Listed here are 16 crystals of space group Imm2 together with their density and volume per atom. The values come from PBEsol calculations run in VASP 6.6.1. The mean atomic mass comes from the formula of each crystal rather than from the calculations.

| crystal | density (g/cm³) | volume per atom (Å³) | mean atomic mass (u) |
|---|---|---|---|
| KScCuO3 | 4.45 | 12.2 | 33 |
| ScAlGaN3 | 5.23 | 9.7 | 31 |
| Al2In5As6N | 5.29 | 24.5 | 78 |
| GaIn2As3 | 5.52 | 26.3 | 87 |
| YGaCu2O4 | 5.57 | 13.0 | 44 |
| Cd3Te2S | 5.62 | 30.8 | 104 |
| BaSrBi | 5.90 | 40.7 | 145 |
| Si3Sn3N8 | 6.11 | 10.7 | 39 |
| Mg2Pb3SeS4 | 6.28 | 23.2 | 88 |
| Zn3Hg2Te4Se | 6.71 | 29.4 | 119 |
| HfWGeSnO8 | 8.00 | 11.8 | 57 |
| AlCu2Ag | 8.10 | 13.4 | 65 |
| Fe2CoNi | 8.95 | 10.6 | 57 |
| TaCrN2 | 11.55 | 9.4 | 65 |
| TaNbCo2Ru2 | 12.02 | 13.7 | 99 |
| Fe2Ni4Ir3 | 14.35 | 11.9 | 103 |

Crystals with a higher mean atomic mass tend to have a larger volume per atom as well. Compare TaCrN2 with KScCuO3: the mean atomic mass is 65 u for TaCrN2 and 33 u for KScCuO3, so TaCrN2 has the higher mean atomic mass. Its volume per atom, however, is smaller, 9.4 Å³ against 12.2 Å³. A similar mean atomic mass does not mean a similar volume per atom. For Cd3Te2S and Fe2Ni4Ir3, the mean atomic mass is 104 u and 103 u, while the volume per atom is 30.8 Å³ and 11.9 Å³.